Summary of volume per atom and formation energy for crystals that contain tungsten

Below are the volume per atom and formation energy of 14 crystals that contain tungsten, as calculated using PBEsol in GPAW. The mean atomic mass column comes from the formula alone and involves no calculation.

```
crystal     structure  volume per atom (Å³)  mean atomic mass (u)  formation energy (eV/atom)
NiWSi4           F222                  13.1                    59                      -0.073
WC2            P6_222                   8.7                    69                       1.161
Ti2W3N5         P-6m2                   9.8                    72                      -1.013
Ta3V2WC6          P-6                  10.9                    75                      -0.004
W3MoSi7Ge          Pm                  13.6                    76                      -0.420
W3MoSi7Ge        Imm2                  13.6                    76                      -0.422
W2MoSi4Ge2       Fmm2                  13.9                    80                      -0.343
TaWSiC           C2/m                  12.9                   101                      -0.225
Hf2W2PbS6      P4/mmm                  19.3                   102                      -0.714
CoNiW2         P4/mmm                  13.0                   121                       0.220
TiW3            Fm-3m                  15.5                   150                      -0.070
TaWMo            I4mm                  16.1                   154                      -0.147
YTaW4           F-43m                  18.2                   168                       0.103
Au3W            Fm-3m                  16.8                   194                       0.518
```

At the top of the range for volume per atom is Hf2W2PbS6, with 19.3 Å³. At the bottom is WC2, with 8.7 Å³. The data suggest that the volume per atom is generally larger for crystals with a higher mean atomic mass.

Compare Ta3V2WC6 with NiWSi4: mean atomic mass 75 u against 59 u, volume per atom 10.9 Å³ against 13.1 Å³. Here the higher mean atomic mass comes with a smaller volume per atom, contrary to the tendency. Averaged over the 3 crystals that contain carbon, the volume per atom is 10.8 Å³. For the others the mean is 14.8 Å³. TaWSiC and Hf2W2PbS6 have nearly the same mean atomic mass (101 u and 102 u) but clearly different volumes per atom (12.9 Å³ and 19.3 Å³).